**Results for crystals with the cubic perovskite structure: density and lattice parameter a**

For 8 crystals with the cubic perovskite structure, the density and lattice parameter a were calculated with LDA using VASP. The results are collected in the following table. Unlike the other columns, the mean atomic mass is derived from the formula alone and was not calculated.

```
crystal  density (g/cm³)   a (Å)  mean atomic mass (u)
TlNiF3              8.42  3.9812                 64.01
BaBiO3              8.10  4.3243                 78.86
RbTeO3              6.38  4.0801                 52.21
KAuF3               5.99  4.3299                 58.61
KTeO3               5.42  4.0374                 42.94
NaTeO3              5.17  3.9962                 39.72
LiTeO3              4.80  3.9836                 36.51
NaTiO3              3.56  3.8141                 23.77
```

As a rule, the crystals whose density is higher are also those whose mean atomic mass is higher. The tendency is not without exceptions. The tendency does not hold for TlNiF3 and BaBiO3: with 8.42 g/cm³ the density of TlNiF3 is higher than the 8.10 g/cm³ of BaBiO3, while the mean atomic mass of TlNiF3, 64.01 u, is lower than that of BaBiO3, 78.86 u. The lower density of BaBiO3 compared with TlNiF3, despite its heavier atoms, follows from its volume per atom of 16.17 Å³, which exceeds the 12.62 Å³ of TlNiF3. No crystal in the table exceeds the density of TlNiF3, which is 8.42 g/cm³, and none falls below that of NaTiO3, which is 3.56 g/cm³.